### Band gaps for crystals that contain boron

For 11 crystals that contain boron, the band gaps were calculated with PBE+D3 in GPAW. The values are given below. Relaxation of the structures had been done with r2SCAN+D3(BJ) in advance. The mean atomic mass requires no calculation beyond the formula.

| crystal | structure | mean atomic mass (u) | band gap (eV) |
|---|---|---|---|
| B7SbP8 | Pmm2 | 27.8 | 0.0 |
| AlB7As8 | Fmm2 | 43.9 | 0.5 |
| AlB7P8 | Fmm2 | 21.9 | 0.6 |
| AlB3N4 | C2/m | 14.4 | 2.6 |
| B3SbN4 | Imm2 | 26.3 | 0.0 |
| AlB7P8 | Pmm2 | 21.9 | 0.0 |
| AlB7N8 | Cm | 13.4 | 1.7 |
| AlB3N4 | Imm2 | 14.4 | 2.4 |
| InB7N8 | Cm | 18.9 | 0.0 |
| B2PN | P3m1 | 16.7 | 0.0 |
| AlB7N8 | Fmm2 | 13.4 | 3.6 |

With only one element changing down its group, the band gap decreases throughout: AlB7N8 (Fmm2) 3.6 eV, AlB7P8 (Fmm2) 0.6 eV, AlB7As8 0.5 eV. A larger band gap tends to go with a lower mean atomic mass, though not in every case.

Against the tendency, the mean atomic mass of AlB7As8 is higher than that of AlB7P8 (Pmm2) (43.9 u against 21.9 u), although AlB7As8 has the larger band gap (0.5 eV against 0.0 eV). AlB7P8 (Fmm2) and B2PN likewise depart from the tendency. The band gap of AlB7P8 (Fmm2) is larger (0.6 eV against 0.0 eV), but its mean atomic mass, at 21.9 u, is higher than the 16.7 u of B2PN. A mean band gap of 1.6 eV is found for the 7 crystals that contain aluminium, against 0.0 eV for the rest.